Table of density of states near the Fermi level and net spin moment per atom for crystals that contain strontium

Below are the density of states near the Fermi level and net spin moment per atom of 7 crystals that contain strontium. These were computed, not measured. We used TPSS as run in VASP 6.6.1. Before these calculations, the structures were relaxed with PBE. No calculation was needed for the mean atomic mass. The formula fixed it.

```
crystal           structure  DOS within 0.2 eV of the Fermi level (states/eV per atom)  net moment per atom (μB)  mean atomic mass (u)
SrCaFe2O6            P4/mmm                                                      0.216                     0.687                 33.54
Sr2HfRuO6            P4/mmm                                                      0.225                     0.204                 55.08
BaSrRu2O6              Imm2                                                      0.297                     0.399                 52.31
SrRuO3     cubic perovskite                                                      0.316                     0.419                 47.34
Sr2NbRuO6              I4/m                                                      0.319                     0.101                 46.52
Sr2TiCrO6            P4/mmm                                                      0.325                     0.200                 37.11
Sr3Ni2O5               Immm                                                      0.347                     0.082                 46.02
```

SrCaFe2O6 had the largest net spin moment per atom in the table, 0.687 μB. Sr3Ni2O5 had the smallest, 0.082 μB. A larger net spin moment per atom generally went with a lower density of states near the Fermi level. This was a tendency, not a strict rule.

SrRuO3 went against this. Its net spin moment per atom was larger than that of Sr2HfRuO6 (0.419 μB against 0.204 μB). Yet its density of states near the Fermi level was higher: 0.316 states/eV per atom against 0.225 states/eV per atom. Compare Sr2HfRuO6 with Sr2TiCrO6. Their net spin moment per atom values were close, 0.204 μB and 0.200 μB. Their density of states near the Fermi level values, 0.225 states/eV per atom and 0.325 states/eV per atom, were clearly apart.